# Computed Poisson's ratio and shear modulus of selected crystals that contain vanadium

We calculated the Poisson's ratio and shear modulus of 17 crystals that contain vanadium with MACE-MPA-0, using MACE. The results are collected in the table.

| crystal | structure | Poisson's ratio | shear modulus (GPa) |
|---|---|---|---|
| TiV3Co8Sn4 | Pm-3m | 0.43 | 27 |
| V3Ge2Sn2C3 | P3m1 | 0.40 | 21 |
| TiVO4 | P2_1/m | 0.39 | 24 |
| V7Fe | I4/mmm | 0.36 | 65 |
| VGaC2 | R3m | 0.34 | 60 |
| V4Pd5 | I4/mmm | 0.33 | 60 |
| VCoSi | half-Heusler | 0.33 | 73 |
| TaVN2 | P-6m2 | 0.32 | 105 |
| TaVC | P3m1 | 0.32 | 103 |
| Ta2NbV2CrC4 | Pm | 0.31 | 120 |
| Hf6NbVN8 | P2/m | 0.30 | 119 |
| VAl3O6 | R3 | 0.28 | 110 |
| Zr3Hf2VN6 | C2 | 0.28 | 123 |
| VCo6Si6 | P6/mmm | 0.28 | 99 |
| ZrVN2 | P-6m2 | 0.27 | 117 |
| Ti2VCrC4 | C2/m | 0.23 | 190 |
| VSi2 | P6_422 | 0.23 | 149 |

In most cases, the crystals with a higher Poisson's ratio are those with a lower shear modulus. Compare Ta2NbV2CrC4 with VAl3O6. The Poisson's ratio of Ta2NbV2CrC4 is higher (0.31 against 0.28), while its shear modulus is higher (120 GPa against 110 GPa), contrary to the tendency.